### Results for crystals of two elements: elastic constant C44, density, mean nearest-neighbour distance and bulk modulus

I ran PET-MAD-S 1.6+D3(BJ) calculations in UPET for 10 crystals of two elements, and the table gives the resulting elastic constant C44, density, mean nearest-neighbour distance and bulk modulus.

| crystal | C44 (GPa) | density (g/cm³) | mean nearest-neighbour distance (Å) | bulk modulus (GPa) |
|---|---|---|---|---|
| MgTe (rock salt) | 30 | 4.90 | 2.952 | 47.2 |
| Mg2Sn (antifluorite) | 37 | 3.69 | 2.904 | 45.9 |
| Mg2Si (antifluorite) | 51 | 2.05 | 2.724 | 62.7 |
| InSe (P-6m2) | 9 | 5.50 | 2.643 | 29.1 |
| MoS2 (R3m) | 16 | 4.97 | 2.404 | 59.8 |
| TaN (I4_1md) | 233 | 15.24 | 2.201 | 280.5 |
| Zr3N4 (Fd-3m) | 116 | 5.82 | 2.121 | 220.6 |
| SnO2 (Pa-3) | 126 | 7.61 | 2.077 | 230.1 |
| Sn3N4 (P6_3/m) | 30 | 5.89 | 2.029 | 117.6 |
| BP (R-3m) | 136 | 3.01 | 1.862 | 168.5 |

The bulk modulus ranged from 29.1 GPa for InSe up to 280.5 GPa for TaN. Crystals with a higher elastic constant C44 mostly had a higher bulk modulus as well. Mg2Sn and MoS2 did not fit this. The elastic constant C44 of Mg2Sn was higher (37 GPa against 16 GPa), but its bulk modulus was lower, 45.9 GPa against 59.8 GPa. For the 3 crystals that contain nitrogen, the bulk modulus averaged 206.2 GPa, compared with 91.9 GPa for the remaining ones.